We use the unnamed code with PBEsol to calculate the basal-plane phonon-limited resistivity at 300 K and maximum zone-centre phonon frequency without LO shift of 12 crystals of two elements. The table shows the results.

| crystal | structure | basal-plane phonon-limited resistivity at 300 K (μΩ cm) | max. phonon at Γ, no LO shift (cm⁻¹) |
|---|---|---|---|
| CuIr2 | I4/mcm | 163.6 | 462 |
| Al3Ni2 | P-3m1 | 4.7 | 380 |
| IrRu5 | R32 | 8.0 | 262 |
| Cu3Ir | P6_3/mmc | 16.7 | 259 |
| PtRh | P4/nmm | 7.0 | 240 |
| CuPd3 | I4/mmm | 11.8 | 234 |
| TaMo2 | P-3m1 | 4.6 | 232 |
| BaMg4 | I4/mmm | 23.1 | 230 |
| Zr3Mo2 | R-3m | 64.1 | 210 |
| ZrTe | NiAs type | 31.3 | 201 |
| Zr3In | I4/mmm | 37.7 | 197 |
| AgPt | R-3m | 3.7 | 190 |

At 462 cm⁻¹, the maximum zone-centre phonon frequency without LO shift of CuIr2 is the highest maximum zone-centre phonon frequency without LO shift in the table. The lowest maximum zone-centre phonon frequency without LO shift belongs to AgPt, with 190 cm⁻¹. Sorting the crystals by basal-plane phonon-limited resistivity at 300 K does not bring the maximum zone-centre phonon frequency without LO shift into any clear order. The 3 crystals that contain iridium have a mean maximum zone-centre phonon frequency without LO shift of 328 cm⁻¹, while the others average 235 cm⁻¹.